Lattice parameter c and minimum optical phonon frequency of crystals of the NiAs type

The lattice parameter c and minimum optical phonon frequency shown here for 7 crystals of the NiAs type were not measured but calculated, with LDA as implemented in VASP.

```
crystal  c (Å)  min. optical phonon at Γ (cm⁻¹)
AuSn     5.500                               54
CoS      4.981                               94
CoTe     5.164                              109
PdSn     5.463                              113
ZrTe     7.808                              131
RhSn     5.661                              150
ZrSe     7.325                              173
```

On the whole, the lattice parameter c increased with the minimum optical phonon frequency, so that crystals with a higher minimum optical phonon frequency mostly had a larger lattice parameter c. An exception to this tendency was CoTe: its minimum optical phonon frequency was higher than that of AuSn (109 cm⁻¹ against 54 cm⁻¹), yet its lattice parameter c was smaller (5.164 Å against 5.500 Å). Among these crystals, AuSn had the lowest minimum optical phonon frequency (54 cm⁻¹) and ZrSe the highest (173 cm⁻¹).